This entry collects calculated values of the minimum direct gap, elastic constant C44 and Debye temperature for 8 crystals of three elements. All calculations were carried out in ABINIT at the PBEsol level.

```
crystal,structure,minimum direct gap (eV),C44 (GPa),elastic Debye temperature (K)
MgHgS2,P-4m2,1.068,25,212
MgZnSe2,P-4m2,1.745,27,252
LiMgF3,cubic perovskite,6.359,31,598
KMgF3,cubic perovskite,7.399,44,540
BaLiF3,cubic perovskite,6.596,50,425
ZrSnO3,cubic perovskite,1.701,58,490
SrZrO3,cubic perovskite,3.566,75,576
Sc2AlN3,P-3m1,1.777,148,920
```

The elastic constant C44 ranges from 25 GPa for MgHgS2 to 148 GPa for Sc2AlN3. For most pairs of crystals in the table, the one with the higher elastic constant C44 also has the higher Debye temperature. One departure from this pattern concerns ZrSnO3 and LiMgF3. The elastic constant C44 of ZrSnO3 is higher (58 GPa against 31 GPa), while its Debye temperature is lower (490 K against 598 K). For the subset of 4 crystals that contain magnesium, the average elastic constant C44 amounts to 32 GPa, whereas the other crystals give an average of 83 GPa.